Let's start with the table. It has 8 crystals that contain chlorine, and the minimum optical phonon frequency, band gap and mean nearest-neighbour distance for each come from calculations with PBE in VASP 6.6.1.

```
crystal             min. optical phonon at Γ (cm⁻¹)  band gap (eV)  mean nearest-neighbour distance (Å)
BeCl2 (P3_121)                                 50.7            6.5                                2.039
CaHCl (P6_3/mmc)                              104.7            3.7                                2.487
Na2HCl (P4/mbm)                               -85.9            2.8                                2.504
Li4AgCl5 (R-3m)                                37.6            3.2                                2.606
Ag3AuCl4 (P-43m)                              -33.9            0.7                                2.611
Li6CdCl8 (Fm-3m)                               76.0            4.2                                2.616
Cs2HfWCl6 (P-3m1)                            -120.9            0.5                                2.764
Cs2InAgCl6 (Fm-3m)                             32.6            1.0                                2.828
```

So band gap and minimum optical phonon frequency tend to rise together, and a larger band gap generally means a higher minimum optical phonon frequency. If you compare BeCl2 with CaHCl, it goes against the trend. BeCl2 has the larger band gap (6.5 eV against 3.7 eV), and still its minimum optical phonon frequency (50.7 cm⁻¹) is lower than that of CaHCl (104.7 cm⁻¹). Take the 3 crystals that contain silver. Their mean band gap is 1.6 eV. For the remaining crystals it's 3.5 eV.

One thing to keep in mind: PBE band gaps usually fall short of measured values. In this table, a negative frequency stands for an imaginary one. An imaginary frequency tells us the structure is not stable in this form.